**Band gaps of crystals that contain tellurium**

The 10 crystals that contain tellurium in the table come with their band gaps. These are WC results from FLEUR. Before these calculations, all structures had been relaxed with rVV10. Mean atomic masses were not calculated. They were taken from the formulas. WC tends to give band gaps that are too small compared with measurements.

| crystal | band gap (eV) | mean atomic mass (u) |
|---|---|---|
| W3MoTe8 (P-6m2) | 0.751 | 139.02 |
| ReMoTe4 (P-6m2) | 0.000 | 132.09 |
| WMoTe4 (P-6m2) | 0.742 | 131.70 |
| HgSnTeSe (R3m) | 0.000 | 131.47 |
| Re4Te5S3 (P3m1) | 0.000 | 123.25 |
| Ge2Sb2Te5 (P-3m1) | 0.303 | 114.09 |
| Ga2Ge2Te5 (P-3m1) | 0.000 | 102.52 |
| GeSnTeSe (R3m) | 0.436 | 99.48 |
| Sc2Ge2Te5 (P-3m1) | 0.693 | 97.02 |
| Ga4TeSeS2 (P3m1) | 0.206 | 68.70 |

Sorting by band gap does not bring any clear order into the mean atomic mass.